The table below lists 17 films with (11-20) faces with their electron affinity, band gap and ionisation energy, all calculated with LDA in GPAW. Before these calculations, the structures had been relaxed with PBE.

| crystal | crystal structure | film | electron affinity (eV) | band gap (eV) | ionisation energy (eV) |
|---|---|---|---|---|---|
| NaInF4(11-20) | R-3m | 5.8 Å | 4.976 | 4.287 | 9.3 |
| Al2O3(11-20) | R-3 | 4.8 Å | 3.992 | 3.297 | 7.3 |
| CdZnS2(11-20) | P3m1 | 8.0 Å | 4.447 | 1.910 | 6.4 |
| KNaCl2(11-20) | R-3m | 10.6 Å | 2.077 | 4.078 | 6.2 |
| ZnHg2SeS2(11-20) | P3m1 | 4.2 Å | 4.352 | 1.609 | 6.0 |
| CdHg2S3(11-20) | P3m1 | 4.2 Å | 4.444 | 1.503 | 5.9 |
| CdHgSeS(11-20) | – | 8 Å, Se at the surface | 4.805 | 0.939 | 5.7 |
| AlGaPN(11-20) | P3m1 | 5.3 Å | 4.776 | 0.877 | 5.7 |
| GaInAsP(11-20) | R3m | 8.3 Å | 4.098 | 1.165 | 5.3 |
| AlGaInAs3(11-20) | P3m1 | 6.2 Å | 4.797 | 0.455 | 5.3 |
| AlGaSbP(11-20) | R3m | 8.3 Å | 4.287 | 0.938 | 5.2 |
| B3SbP2(11-20) | P3m1 | 8.5 Å | 4.839 | 0.152 | 5.0 |
| GaInSbP(11-20) | R3m | 8.6 Å | 4.067 | 0.832 | 4.9 |
| Sb(11-20) | R-3m | 6.6 Å | 4.438 | 0.337 | 4.8 |
| In2BiSb(11-20) | – | 7 Å, Bi at the surface | 4.456 | 0.177 | 4.6 |
| GaInSb2(11-20) | R3m | 11.4 Å | 4.195 | 0.418 | 4.6 |
| CaGa2Sb2(11-20) | R-3m | 8.7 Å | 3.954 | 0.151 | 4.1 |

NaInF4(11-20) has the largest electron affinity in the table at 4.976 eV, and KNaCl2(11-20) the smallest electron affinity at 2.077 eV. In this table the electron affinity and the ionisation energy show no clear relation. Compare Al2O3(11-20) and GaInSbP(11-20): almost equal in electron affinity (3.992 eV vs. 4.067 eV), yet the ionisation energy differs clearly (7.3 eV vs. 4.9 eV).